For 6 crystals of space group Pmm2, the effective electron mass and formation energy were calculated with PBEsol using Quantum ESPRESSO, and the results are given below. The mean atomic mass is taken from the formula, so it is not an output of the calculations.

```
crystal    mean atomic mass (u)  electron mass (mₑ)  formation energy (eV/atom)
BaZr2PbO6                    62                 0.7                       −2.97
BaCaTi2O6                    37                 0.7                       −3.22
Ca2ZrSnO6                    39                 0.4                       −2.74
ZrHfPb2O6                    78                 0.3                       −2.58
Al6Sb5P                      67                 0.2                       −0.17
Zn4Te3Se                     90                 0.1                       −0.45
```

The formation energy and the effective electron mass tend to move in opposite directions: a higher formation energy usually goes with a smaller effective electron mass. Al6Sb5P and Zn4Te3Se break the pattern. The formation energy is −0.17 eV/atom for Al6Sb5P and −0.45 eV/atom for Zn4Te3Se, yet the effective electron mass of Al6Sb5P, 0.2 mₑ, is larger than the 0.1 mₑ of Zn4Te3Se. The formation energy of Al6Sb5P, −0.17 eV/atom, is the highest value in the table, and that of BaCaTi2O6, −3.22 eV/atom, is the lowest. The 3 crystals that contain zirconium have a mean formation energy of −2.76 eV/atom, while the others have one of −1.28 eV/atom.